Distance to the site's neighbours and change in volume per atom of chlorine-doped crystals

Below are 8 chlorine-doped crystals. We calculated their distance to the site's neighbours and change in volume per atom with LDA, using VASP 6.6.1.

| crystal | crystal structure | defect | mean distance to neighbours (Å) | change in volume (%) |
|---|---|---|---|---|
| FeH2SO5 | C2/c | Cl-doped, cell of 36 atoms | 1.699 | 4.4 |
| CuO | P4_2/mmc | Cl-doped, cell of 32 atoms | 2.183 | 3.7 |
| Na2SiO3 | Cmc2_1 | Cl-doped, cell of 36 atoms | 2.264 | 6.8 |
| CsAlO2 | Fd-3m | Cl-doped, cell of 32 atoms | 2.310 | 4.7 |
| FeS2 | Pnnm | Cl-doped, cell of 24 atoms | 2.315 | 1.5 |
| Mg2TiO4 | P4_122 | Cl-doped, cell of 28 atoms | 2.413 | 3.6 |
| ZnS | R3m | Cl-doped, cell of 24 atoms | 2.488 | 2.4 |
| IrSbS | Pmn2_1 | Cl-doped, cell of 24 atoms | 2.576 | 1.5 |

The distance to the site's neighbours spans from 1.699 Å for Cl-doped FeH2SO5 to 2.576 Å for Cl-doped IrSbS. Crystals with a larger change in volume per atom tend to have a smaller distance to the site's neighbours.

The trend is not strict. For Cl-doped Na2SiO3 the change in volume per atom is 6.8 %, for Cl-doped FeH2SO5 it is 4.4 %. So Cl-doped Na2SiO3 has the larger change in volume per atom. But the distance to the site's neighbours of Cl-doped Na2SiO3 (2.264 Å) is larger than that of Cl-doped FeH2SO5 (1.699 Å). 5 crystals in the table contain oxygen. Their mean distance to the site's neighbours is 2.174 Å. For the others, the mean is 2.460 Å.